The table lists the substitution energy, change in volume per atom, distance to the site's neighbours and maximum gap near the Fermi level of 7 point defects in crystals that contain selenium, as calculated with r2SCAN+D3(BJ) in VASP 6.6.1.

| crystal | crystal structure | defect | substitution energy (eV) | change in volume (%) | mean distance to neighbours (Å) | max. gap near the Fermi level (eV) |
|---|---|---|---|---|---|---|
| MoSe2 | R3m | As-doped, cell of 36 atoms | 1.5 | −1.12 | 2.534 | 0.84 |
| InSe | P6_3/mmc | Lu-doped, cell of 32 atoms | −1.4 | 0.38 | 2.747 | 0.82 |
| Hf2Se3S | P-3m1 | P-doped, cell of 36 atoms | 2.8 | −0.94 | 2.525 | 0.74 |
| HfSeS | P2_1/m | Cl-doped, cell of 24 atoms | 0.1 | −0.20 | 2.680 | 1.14 |
| Sb2Se3 | Pnma | I-doped, cell of 40 atoms | 0.4 | 2.12 | 3.157 | 0.78 |
| WSeS | P-3m1 | P-doped, cell of 24 atoms | 1.2 | −1.29 | 2.415 | 0.81 |
| InSbTe2Se | R3m | As-doped, cell of 35 atoms | 1.0 | −0.85 | 3.013 | 0.46 |

I-doped Sb2Se3 has the largest distance to the site's neighbours of the table, 3.157 Å, and P-doped WSeS the smallest, 2.415 Å. The change in volume per atom mostly increases along with the distance to the site's neighbours. This does not hold for As-doped MoSe2 and P-doped Hf2Se3S. The distance to the site's neighbours of As-doped MoSe2 is larger, 2.534 Å against 2.525 Å, while its change in volume per atom is smaller, −1.12 % against −0.94 %. A mean distance to the site's neighbours of 2.540 Å is found for the 3 crystals that contain sulfur, compared with 2.863 Å for the rest.